Calculated maximum shift of a host atom, outward shift of the neighbours and defect formation energy for point defects in crystals that contain yttrium

For 8 point defects in crystals that contain yttrium, the maximum shift of a host atom, outward shift of the neighbours and defect formation energy were calculated with MACE-MPA-0 using MACE, and the results are collected in the table.

```
crystal    crystal structure                                                                       defect  max. shift of a host atom (Å)  mean outward shift of neighbours (Å)  defect formation energy (eV)
LaYO3                   P2/m                                                 La vacancy, cell of 29 atoms                           1.88                                  0.37                          9.59
Cs2LiYCl6              Fm-3m                                                 Cs vacancy, cell of 29 atoms                           0.23                                  0.05                          4.24
YPtBi                    R3m  Pt-on-Y antisite, −1.5% biaxial strain in the (111) plane, cell of 24 atoms                           0.15                                  0.01                          3.63
YSc3Al2N6               P3m1                                    N vacancy (site 5 of 6), cell of 47 atoms                           0.10                                  0.09                          3.54
Y2ScInN4                C2/m                                                 In vacancy, cell of 31 atoms                           0.16                                  0.14                          2.88
YRu3B2                P6/mmm                                                 Ru vacancy, cell of 35 atoms                           0.08                                 −0.01                          2.19
YScO3                   C2/m                                           Y-on-Sc antisite, cell of 30 atoms                           0.18                                  0.09                          0.11
Y2TaNbO8                  C2                                          Ta-on-Nb antisite, cell of 48 atoms                           0.05                                 −0.01                         −0.95
```

Across the table, the maximum shift of a host atom was generally larger for crystals whose outward shift of the neighbours was larger. Against this tendency, the In vacancy in Y2ScInN4 had a larger outward shift of the neighbours than the Cs vacancy in Cs2LiYCl6 (0.14 Å against 0.05 Å) but a maximum shift of a host atom that was smaller (0.16 Å against 0.23 Å). The defects were neutral, and their energies referred to atoms exchanged with the pure elements.